Electronic permittivity, static permittivity and effective electron mass for a set of crystals that contain oxygen

Calculations with VASP at the PBEsol level have now been completed for 17 crystals that contain oxygen, and the table gives their electronic permittivity, static permittivity and effective electron mass. Mean atomic masses were taken from the formulas, not from the calculations.

| crystal | structure | electronic relative permittivity | static relative permittivity | mean atomic mass (u) | electron mass (mₑ) |
|---|---|---|---|---|---|
| ZrHf3O8 | P-42m | 5.25 | 60.83 | 62.89 | 0.848 |
| Ti3GeO8 | P2 | 6.81 | 47.83 | 28.69 | 1.556 |
| Mg2ZnCdO4 | P4mm | 4.55 | 24.20 | 36.30 | 0.244 |
| Mg4ZnCdO6 | P2/m | 3.94 | 16.51 | 30.92 | 0.288 |
| HfSi2SnO8 | Immm | 4.21 | 15.94 | 40.11 | 0.344 |
| CdSi2SnO6 | C2/c | 3.99 | 13.74 | 38.33 | 1.984 |
| Al3GaO6 | Pm | 3.56 | 13.05 | 24.67 | 0.434 |
| MgAlGaO4 | R3m | 3.52 | 12.79 | 26.43 | 0.305 |
| YTaSi2O8 | I-4m2 | 4.19 | 12.55 | 37.83 | 1.856 |
| Mg4Ta2O9 | P-3c1 | 3.84 | 12.21 | 40.21 | 1.110 |
| Li2PdO2 | Immm | 5.48 | 11.73 | 30.46 | 0.839 |
| AlGaAg2O4 | P-3m1 | 6.09 | 10.96 | 47.06 | 0.398 |
| MgSnO3 | R-3 | 3.87 | 10.42 | 38.20 | 0.287 |
| SrAs2O6 | P-31m | 3.53 | 10.02 | 37.05 | 0.448 |
| AgCNO | R3m | 3.51 | 6.61 | 37.47 | 0.696 |
| Mg5ZnO6 | P31m | 3.21 | 6.41 | 23.57 | 0.322 |
| SiO2 | I-42d | 2.22 | 3.90 | 20.03 | 0.547 |

At 6.81, the electronic permittivity of Ti3GeO8 is the highest in the set, while SiO2 comes lowest with 2.22. In general, the electronic permittivity is higher where the static permittivity is higher, with some exceptions. The trend does not hold for Mg4ZnCdO6 and AlGaAg2O4. Although Mg4ZnCdO6 has the higher static permittivity (16.51 against 10.96), its electronic permittivity is lower: 3.94 against 6.09.